### Results for crystals of space group P6_3/mmc that contain manganese: volume per atom and formation energy

For 18 crystals of space group P6_3/mmc that contain manganese, volume per atom and formation energy were calculated with PBEsol in Quantum ESPRESSO and are given in the table.

| crystal | volume per atom (Å³) | formation energy (eV/atom) |
|---|---|---|
| MnBeN2 | 7.0 | -0.48 |
| MnFeGe | 11.7 | -0.12 |
| NbMnC2 | 9.5 | -0.04 |
| NbMn2 | 12.7 | -0.20 |
| MnSbO3 | 12.8 | -1.33 |
| TiMn2 | 12.2 | -0.33 |
| TaMn2 | 12.7 | -0.28 |
| ZrMn2 | 13.8 | -0.23 |
| MnCoGe | 11.7 | -0.21 |
| Mn3Ir | 11.3 | -0.20 |
| Mn3Ge | 11.5 | -0.09 |
| ScMnO3 | 10.9 | -2.66 |
| ScMn2 | 13.3 | -0.18 |
| MnAgO2 | 11.3 | -1.16 |
| HfMn2 | 13.5 | -0.30 |
| Mn2Sn | 15.2 | 0.18 |
| TiMnSb | 15.9 | -0.22 |
| Mn3Sn | 13.3 | 0.12 |

At the top of the range in volume per atom stood TiMnSb with 15.9 Å³, and at the bottom MnBeN2 with 7.0 Å³. The volume per atom and the formation energy did not follow each other in any clear way here. With one element moving down its group, as in TiMn2 12.2 Å³, ZrMn2 13.8 Å³, HfMn2 13.5 Å³, the volume per atom showed no steady trend.